## Table of volume per atom, density and formation energy for crystals that contain phosphorus

We ran MACE-MPA-0+D3(BJ) calculations in MACE 0.3.16 on 17 crystals that contain phosphorus, and the table shows the resulting volume per atom, density and formation energy. While the other values are calculated, the mean atomic mass is read off from the composition given by the formula.

| crystal | volume per atom (Å³) | mean atomic mass (u) | density (g/cm³) | formation energy (eV/atom) |
|---|---|---|---|---|
| BaNa2MgPNO8 (P3) | 12.1 | 27.2 | 3.7 | -2.106 |
| YPO4 (I4_1/amd) | 12.1 | 30.6 | 4.2 | -3.274 |
| P2TeO8 (Pnnm) | 12.3 | 28.9 | 3.9 | -1.737 |
| AlGaP2O8 (C2) | 14.3 | 23.9 | 2.8 | -2.574 |
| CaAgP (P-62m) | 19.3 | 59.6 | 5.1 | -0.807 |
| SiP (Cmc2_1) | 19.9 | 29.5 | 2.5 | -0.152 |
| Al2AsP (P3m1) | 21.4 | 40.0 | 3.1 | -0.496 |
| Al3As2P (P3m1) | 21.8 | 43.6 | 3.3 | -0.468 |
| Mg3AsP (P-42m) | 22.0 | 35.8 | 2.7 | -0.452 |
| Zn2Sn2AsP3 (C2) | 23.2 | 67.0 | 4.8 | -0.164 |
| AlGaIn3P5 (Pm) | 23.6 | 59.6 | 4.2 | -0.282 |
| AlGaIn2AsP3 (Pm) | 23.6 | 61.8 | 4.4 | -0.283 |
| Al2SbP (Cm) | 23.9 | 51.7 | 3.6 | -0.294 |
| Al2SbP (R3m) | 23.9 | 51.7 | 3.6 | -0.260 |
| GaIn2P3 (Imm2) | 24.0 | 65.4 | 4.5 | -0.242 |
| GaIn2P3 (P3m1) | 24.1 | 65.4 | 4.5 | -0.223 |
| GaIn7As2P6 (Pm) | 25.8 | 75.6 | 4.9 | -0.198 |

SiP shows the highest formation energy in this set, -0.152 eV/atom, and YPO4 the lowest, -3.274 eV/atom. Sorting the table by formation energy shows the volume per atom mostly rising with it, so crystals with a higher formation energy usually have a larger volume per atom. The tendency does not hold for SiP and Al2SbP (Cm). Although the formation energy of SiP is higher (-0.152 eV/atom against -0.294 eV/atom), its volume per atom is smaller than that of Al2SbP (Cm) (19.9 Å³ against 23.9 Å³).